This table holds elastic constant C12 and lattice parameter a for 13 crystals with the antifluorite structure. The calculations used PET-OMat-S as implemented in UPET.

```json
[
  {"crystal": "Cd2Ge", "C12 (GPa)": 42.53, "a (Å)": 6.62},
  {"crystal": "Fe2Ni", "C12 (GPa)": 119.09, "a (Å)": 5.45},
  {"crystal": "Cs2S", "C12 (GPa)": 6.91, "a (Å)": 8.23},
  {"crystal": "Hg2Pt", "C12 (GPa)": 73.70, "a (Å)": 6.53},
  {"crystal": "Al2Co", "C12 (GPa)": 88.23, "a (Å)": 5.66},
  {"crystal": "Al2Pt", "C12 (GPa)": 122.65, "a (Å)": 5.96},
  {"crystal": "Zn2Pt", "C12 (GPa)": 86.80, "a (Å)": 5.98},
  {"crystal": "Cd2Pb", "C12 (GPa)": 31.77, "a (Å)": 7.17},
  {"crystal": "K2S", "C12 (GPa)": 12.46, "a (Å)": 7.47},
  {"crystal": "In2Pt", "C12 (GPa)": 73.48, "a (Å)": 6.47},
  {"crystal": "Ag2Pb", "C12 (GPa)": 52.92, "a (Å)": 6.74},
  {"crystal": "Ga2Pt", "C12 (GPa)": 81.92, "a (Å)": 6.02},
  {"crystal": "In2Si", "C12 (GPa)": 44.96, "a (Å)": 6.78}
]
```

The elastic constant C12 is highest for Al2Pt, with 122.65 GPa, and lowest for Cs2S, with 6.91 GPa. Where the elastic constant C12 is higher, the lattice parameter a is usually smaller. Hg2Pt is an exception. Its elastic constant C12 is higher than that of In2Pt (73.70 GPa against 73.48 GPa), but its lattice parameter a is larger (6.53 Å against 6.47 Å). For the 5 crystals that contain platinum, the elastic constant C12 averages 87.71 GPa. The remaining crystals average 49.86 GPa.